Listed below are 10 tin-doped crystals with their change in volume per atom and distance to the site's neighbours, as obtained from PBE+D3(BJ) calculations in VASP.

```
crystal      crystal structure                                                              defect  change in volume (%)  mean distance to neighbours (Å)
ZrCl3                 P6_3/mcm                                          Sn-doped, cell of 24 atoms                  4.93                             2.86
RhAsI                     P3m1                                          Sn-doped, cell of 27 atoms                  1.66                             2.61
HfS2                 CdI2 type                                          Sn-doped, cell of 27 atoms                  0.89                             2.58
HfPt2Te3Se3               P3m1                                          Sn-doped, cell of 36 atoms                  0.72                             2.95
AlBPN                    P-6m2                                          Sn-doped, cell of 36 atoms                  0.54                             2.00
BiSb5Te6                  P3m1                                          Sn-doped, cell of 36 atoms                 -0.11                             3.11
Sb2Te3                    R-3m  Sn-doped, −1% biaxial strain in the (0001) plane, cell of 35 atoms                 -0.44                             3.09
Sb2TeSe2                  R-3m  Sn-doped, +3% biaxial strain in the (0001) plane, cell of 35 atoms                 -0.56                             3.03
Bi3SbTe4Se2                R3m                                          Sn-doped, cell of 30 atoms                 -0.74                             3.09
Bi2Sb2Te5Se                 Cm                                          Sn-doped, cell of 30 atoms                 -0.98                             3.11
```

Crystals with a larger distance to the site's neighbours tend to have a smaller change in volume per atom. The tendency does not hold in every case. Compare Sn-doped ZrCl3 and Sn-doped AlBPN: the former has the larger distance to the site's neighbours (2.86 Å against 2.00 Å), but its change in volume per atom is larger (4.93 % against 0.54 %).